# Outward shift of the neighbours and maximum shift of a host atom of point defects in crystals that contain tungsten

I ran MACE-MPA-0 calculations in MACE 0.3.16 for 18 point defects in crystals that contain tungsten, and the table collects the resulting outward shift of the neighbours and maximum shift of a host atom.

```
crystal    crystal structure                                                                defect  mean outward shift of neighbours (Å)  max. shift of a host atom (Å)
WMoN2                   P3m1                                          Mo vacancy, cell of 35 atoms                                 0.053                           0.25
Hf3W3C5                   Cm                             C vacancy (site 2 of 3), cell of 32 atoms                                 0.051                           0.07
Ta2W                  P4/mmm                                           W vacancy, cell of 23 atoms                                −0.025                           0.03
WMo                     Cmme  W vacancy, −1.6% biaxial strain in the (001) plane, cell of 35 atoms                                −0.028                           0.04
TaNbWC3                 I4mm                                    W-on-Ta antisite, cell of 30 atoms                                −0.006                           0.13
WSe2                       –                             W-on-Se antisite, sheet, cell of 36 atoms                                −0.062                           0.19
WMoO6                   P4mm                             O vacancy (next to 1 W), cell of 31 atoms                                 0.375                           0.38
AgW3                    P2/m                      Ag-on-W antisite (site 2 of 2), cell of 24 atoms                                 0.018                           0.10
CsInWMoO8               P3m1                             O vacancy (site 2 of 4), cell of 35 atoms                                 0.526                           0.53
WN                   WC type                                           W vacancy, cell of 35 atoms                                 0.028                           0.09
NbWSe2S2                   –      Se-on-S antisite (next to 1 Nb and 2 W), sheet, cell of 36 atoms                                 0.034                           0.06
RuWSi                  P-62m                                           W vacancy, cell of 26 atoms                                −0.038                           0.45
Ba2ZnWO6               Fm-3m                                   Zn-on-Ba antisite, cell of 30 atoms                                −0.007                           0.65
AlW3Mo2N6                 Cm              N vacancy (next to 1 Al, 1 Mo and 4 W), cell of 35 atoms                                −0.038                           0.10
Zr4WC5                  R-3m                             C vacancy (site 3 of 3), cell of 29 atoms                                 0.163                           0.25
WMoN                   I-4m2                                    Mo-on-W antisite, cell of 30 atoms                                 0.021                           0.04
WAs2                    C2/m                            As vacancy (8-fold site), cell of 35 atoms                                −0.002                           0.17
TiAl6W                  C2/m       W-on-Al antisite (next to 8 Al, 1 Ti and 3 W), cell of 24 atoms                                −0.011                           0.07
```

Looking at the maximum shift of a host atom, the range runs from 0.03 Å for the W vacancy in Ta2W up to 0.65 Å for the Zn-on-Ba antisite in Ba2ZnWO6. Comparing the outward shift of the neighbours with the maximum shift of a host atom across the table, no obvious trend shows up.